The table summarizes r2SCAN results from the unnamed code for the density of states near the Fermi level, outward shift of the neighbours and maximum shift of a host atom of 19 point defects in crystals that contain tungsten.

```
crystal    crystal structure                                                    defect  DOS within 0.4 eV of the Fermi level (states/eV per atom)  mean outward shift of neighbours (Å)  max. shift of a host atom (Å)
WMoSi4                  Cmmm                               W vacancy, cell of 47 atoms                                                       0.08                                  -0.1                          0.066
WMoSi2Ge2               Cmmm                               W vacancy, cell of 35 atoms                                                       0.13                                   0.0                          0.080
W4Si7Ge                 Amm2       W vacancy (next to 3 Ge and 7 Si), cell of 35 atoms                                                       0.13                                   0.0                          0.167
W5Mo2C7                   Cm                 W vacancy (site 4 of 5), cell of 41 atoms                                                       0.20                                   0.1                          0.152
TaWMo2N4               P-6m2                        W-on-Mo antisite, cell of 32 atoms                                                       0.31                                   0.0                          0.048
Hf3W3C5                   Cm                 C vacancy (site 2 of 3), cell of 32 atoms                                                       0.33                                   0.0                          0.073
TiW2B6                  R-3m                        W-on-Ti antisite, cell of 36 atoms                                                       0.37                                   0.0                          0.018
VW2N3                   Amm2         N vacancy (next to 4 V and 2 W), cell of 29 atoms                                                       0.42                                   0.0                          0.048
TaW2Mo2N5              P-6m2                 N vacancy (next to 6 W), cell of 39 atoms                                                       0.42                                   0.0                          0.059
TaWMoN3                   R3                       Ta-on-Mo antisite, cell of 24 atoms                                                       0.42                                   0.0                          0.029
W2MoN3                   R32                               N vacancy, cell of 23 atoms                                                       0.43                                   0.0                          0.055
Ta2WMoC4                Amm2  C vacancy (next to 1 Mo, 3 Ta and 2 W), cell of 23 atoms                                                       0.46                                   0.0                          0.045
Ti3Al8W                 Amm2         Al-on-Ti antisite (site 3 of 3), cell of 36 atoms                                                       0.47                                   0.0                          0.094
TaW5Mo2                   Pm  W vacancy (next to 2 Mo, 2 Ta and 4 W), cell of 31 atoms                                                       0.50                                   0.0                          0.091
Ta3W4                     R3                        W-on-Ta antisite, cell of 35 atoms                                                       0.54                                   0.0                          0.028
AlW2N               P6_3/mmc                        W-on-Al antisite, cell of 32 atoms                                                       0.55                                   0.0                          0.062
Ti7WC4                   R3m        C vacancy (next to 5 Ti and 1 W), cell of 23 atoms                                                       0.66                                   0.0                          0.114
V4W3                  I4/mmm           V-on-W antisite (8-fold site), cell of 35 atoms                                                       1.05                                   0.0                          0.022
Ta8W                  I4/mmm                Ta vacancy (8-fold site), cell of 26 atoms                                                       1.14                                  -0.1                          0.133
```

We find no consistent pattern linking the outward shift of the neighbours to the density of states near the Fermi level in this table. Of all entries, the Ta vacancy in Ta8W shows the highest density of states near the Fermi level, 1.14 states/eV per atom, and the W vacancy in WMoSi4 the lowest, 0.08 states/eV per atom.